**Results for crystals of space group P-4m2: maximum zone-centre phonon frequency without LO shift and elastic constant C13**

For 18 crystals of space group P-4m2, the maximum zone-centre phonon frequency without LO shift and elastic constant C13 come from calculations with SevenNet-0 in SevenNet. The table collects them.

| crystal | max. phonon at Γ, no LO shift (cm⁻¹) | C13 (GPa) |
|---|---|---|
| TaCo3Ru3Mo | 190.61 | 193.0 |
| TaCo3Rh3W | 198.71 | 187.0 |
| VAl2Mo5 | 310.71 | 159.4 |
| AlPtMo6 | 278.34 | 153.0 |
| ZnCuO2 | 451.37 | 130.3 |
| TaSiC2 | 681.63 | 129.2 |
| Fe2Co3Au3 | 203.79 | 125.8 |
| YGaN2 | 510.09 | 95.2 |
| ZrHf3Se8 | 188.20 | 68.3 |
| Si7Ge | 405.19 | 63.4 |
| ZrNbO4 | 534.59 | 60.0 |
| Ga2AsP | 314.51 | 53.3 |
| GaInP2 | 311.41 | 49.9 |
| Gd2AuSn4 | 136.58 | 49.8 |
| Al2Ga4Sb3P3 | 361.96 | 46.5 |
| GaIn2Cu3Se6 | 227.70 | 44.0 |
| GaInAs2 | 215.79 | 36.3 |
| KMnCuN2 | 449.71 | 30.2 |

The elastic constant C13 ranges from 30.2 GPa for KMnCuN2 to 193.0 GPa for TaCo3Ru3Mo. No clear link between the elastic constant C13 and the maximum zone-centre phonon frequency without LO shift appears in these results.

Of the crystals in the table, 3 contain tantalum. They average 169.7 GPa in elastic constant C13. The remaining crystals average 77.7 GPa. ZnCuO2 and TaSiC2 have nearly the same elastic constant C13, 130.3 GPa and 129.2 GPa. Their maximum zone-centre phonon frequencies without LO shift differ clearly, with 451.37 cm⁻¹ against 681.63 cm⁻¹.